We calculated effective electron mass, band gap and volume per atom for 12 crystals that contain fluorine. The method was vdW-DF-cx. The program was SIESTA. The results are listed below. The mean atomic mass is not a result of the calculations. It follows from the formula.

<table>
<tr><th>crystal</th><th>structure</th><th>mean atomic mass (u)</th><th>electron mass (mₑ)</th><th>band gap (eV)</th><th>volume per atom (Å³)</th></tr>
<tr><td>MgF2</td><td>fluorite</td><td>21</td><td>0.49</td><td>6.25</td><td>10.39</td></tr>
<tr><td>Li4AgF5</td><td>I4/mmm</td><td>23</td><td>0.88</td><td>0.64</td><td>10.76</td></tr>
<tr><td>SnF4</td><td>C2/c</td><td>39</td><td>0.43</td><td>2.08</td><td>11.54</td></tr>
<tr><td>AlF3</td><td>ReO3 type</td><td>21</td><td>0.56</td><td>7.48</td><td>12.01</td></tr>
<tr><td>CF4</td><td>C2/c</td><td>18</td><td>3.02</td><td>10.70</td><td>12.70</td></tr>
<tr><td>SrMgF4</td><td>P4/nmm</td><td>31</td><td>0.53</td><td>5.96</td><td>13.33</td></tr>
<tr><td>PbF2</td><td>Pnma</td><td>82</td><td>0.92</td><td>4.18</td><td>15.99</td></tr>
<tr><td>Rb2NaYF6</td><td>Fm-3m</td><td>40</td><td>0.51</td><td>6.76</td><td>17.83</td></tr>
<tr><td>BaSrF4</td><td>P4/nmm</td><td>50</td><td>0.50</td><td>6.70</td><td>17.94</td></tr>
<tr><td>Ba2CuO2F</td><td>R-3m</td><td>65</td><td>0.90</td><td>2.30</td><td>21.51</td></tr>
<tr><td>Sc2Br3F3</td><td>R3</td><td>48</td><td>2.60</td><td>2.98</td><td>22.13</td></tr>
<tr><td>CsPbF3</td><td>cubic perovskite</td><td>79</td><td>0.43</td><td>2.86</td><td>22.80</td></tr>
</table>

Where the mean atomic mass is higher, the volume per atom is usually larger too. Compare PbF2 with Sc2Br3F3. The mean atomic mass of PbF2, 82 u, is higher than the 48 u of Sc2Br3F3. The volume per atom of PbF2, 15.99 Å³, is smaller than the 22.13 Å³ of Sc2Br3F3. This goes against the tendency. The volume per atom ranges from 10.39 Å³ for MgF2 to 22.80 Å³ for CsPbF3.